This exercise uses 11 crystals of space group Pm. Their band gaps come from calculations with LDA in FLEUR MaX-R8.1. The structures used here come from an earlier relaxation with PBE+D3(BJ). The mean atomic mass needs no calculation of the crystal. The formula is enough.

| crystal | mean atomic mass (u) | band gap (eV) |
|---|---|---|
| Bi2Sb2Te3Se3 | 128 | 0.000 |
| ReMoSeS3 | 76 | 0.000 |
| VGaSe2S2 | 57 | 0.000 |
| NbGaSe2S2 | 64 | 0.000 |
| TaGaSe2S2 | 79 | 0.000 |
| Bi4Sb4Te3Se3S6 | 107 | 0.188 |
| GaInSe2 | 86 | 0.235 |
| In2SeS | 85 | 0.256 |
| Mo4Te3Se2S3 | 85 | 0.552 |
| Sb8Se5S7 | 80 | 0.793 |
| GaInS2 | 62 | 0.817 |

TaGaSe2S2 and Sb8Se5S7 are almost alike in mean atomic mass, with 79 u and 80 u. In band gap they are clearly apart, with 0.000 eV and 0.793 eV. Is the band gap related to the mean atomic mass here? The table shows no clear link.